This section reports the density and volume per atom of 6 crystals of space group P-4m2 that contain oxygen. The values were computed at the MACE-MPA-0 level using MACE 0.3.16. The mean atomic mass is not a calculated result. It follows directly from the chemical formula.

| crystal | mean atomic mass (u) | density (g/cm³) | volume per atom (Å³) |
|---|---|---|---|
| Si3GeO8 | 23.7 | 2.2 | 18.2 |
| NbGaO4 | 37.8 | 5.9 | 10.7 |
| Zr3GeO8 | 39.5 | 5.7 | 11.5 |
| Y2TaNbO8 | 48.3 | 5.3 | 15.3 |
| Hf3SiO8 | 57.6 | 8.8 | 10.9 |
| Hf2TiTaO8 | 59.5 | 9.1 | 10.9 |

The table shows a tendency for the density to decrease as the volume per atom increases. The tendency does not hold for Hf2TiTaO8 and NbGaO4. Of the two, Hf2TiTaO8 has the larger volume per atom, at 10.9 Å³ compared with 10.7 Å³. Its density, however, is higher: 9.1 g/cm³ compared with 5.9 g/cm³. Hf2TiTaO8 has the larger volume per atom and yet the higher density. This follows from the mean atomic mass, which is 59.5 u for Hf2TiTaO8 against 37.8 u for NbGaO4. Density equals mean atomic mass divided by volume per atom. The heavier atoms of Hf2TiTaO8 more than make up for the extra volume. With volumes per atom of 10.7 Å³ and 10.9 Å³, NbGaO4 and Hf3SiO8 are close in volume per atom. In density they are far apart, at 5.9 g/cm³ and 8.8 g/cm³.